The table below covers 14 carbon vacancies and gives the outward shift of the neighbours, maximum shift of a host atom and defect formation energy of each. PET-OMAD-S calculations in UPET supply every value.

```
crystal    crystal structure                                                     defect  mean outward shift of neighbours (Å)  max. shift of a host atom (Å)  defect formation energy (eV)
Si3Ge2C                 Imm2                                C vacancy, cell of 29 atoms                                 −0.10                          0.489                           0.7
WMoC                   I-4m2         C vacancy (next to 4 Mo and 2 W), cell of 29 atoms                                 −0.03                          0.083                           0.7
Re2C                P6_3/mmc                                C vacancy, cell of 23 atoms                                 −0.02                          0.025                           1.7
V2AlC               P6_3/mmc                                C vacancy, cell of 31 atoms                                  0.01                          0.019                           2.9
Ti2GeC              P6_3/mmc                                C vacancy, cell of 31 atoms                                  0.04                          0.048                           3.1
HfSiC2                  P3m1        C vacancy (next to 1 Hf and 3 Si), cell of 31 atoms                                  0.05                          0.197                           1.0
TiNbAlC                P-3m1                 C vacancy (next to 6 Ti), cell of 31 atoms                                  0.06                          0.059                           3.1
TiTaNbC3                I4mm  C vacancy (next to 1 Nb, 4 Ta and 1 Ti), cell of 29 atoms                                  0.08                          0.085                           0.7
HfTaC2                P4/mmm        C vacancy (next to 2 Hf and 4 Ta), cell of 31 atoms                                  0.09                          0.112                           1.1
HfTa2NbC4               C2/m  C vacancy (next to 1 Hf, 2 Nb and 3 Ta), cell of 31 atoms                                  0.09                          0.108                           0.6
TaNbC2                  R-3m                                C vacancy, cell of 27 atoms                                  0.09                          0.095                           0.1
ZrHf3C4                 Pmmm                  C vacancy (site 1 of 3), cell of 31 atoms                                  0.09                          0.097                           1.4
TaV2MoC4                C2/m   C vacancy (next to 1 Mo, 2 Ta and 3 V), cell of 31 atoms                                  0.10                          0.176                          −0.6
Zr2HfAlC4               Pmmm  C vacancy (next to 2 Al, 2 Hf and 2 Zr), cell of 31 atoms                                  0.16                          0.231                          −1.0
```

Crystals with a larger maximum shift of a host atom mostly have a lower defect formation energy. Compare the C vacancy in HfSiC2 with the C vacancy in TaNbC2: the C vacancy in HfSiC2 has a larger maximum shift of a host atom (0.197 Å against 0.095 Å), and still its defect formation energy is higher (1.0 eV against 0.1 eV). The maximum shift of a host atom of the C vacancy in Si3Ge2C (0.489 Å) is larger than that of the C vacancy in TaV2MoC4 (0.176 Å), and still the defect formation energy of the C vacancy in Si3Ge2C, 0.7 eV, is higher than the −0.6 eV of the C vacancy in TaV2MoC4. This pair also runs against the tendency. The table's largest maximum shift of a host atom belongs to the C vacancy in Si3Ge2C (0.489 Å), its smallest to the C vacancy in V2AlC (0.019 Å).

The defects are neutral, and their energies refer to atoms exchanged with the pure elements.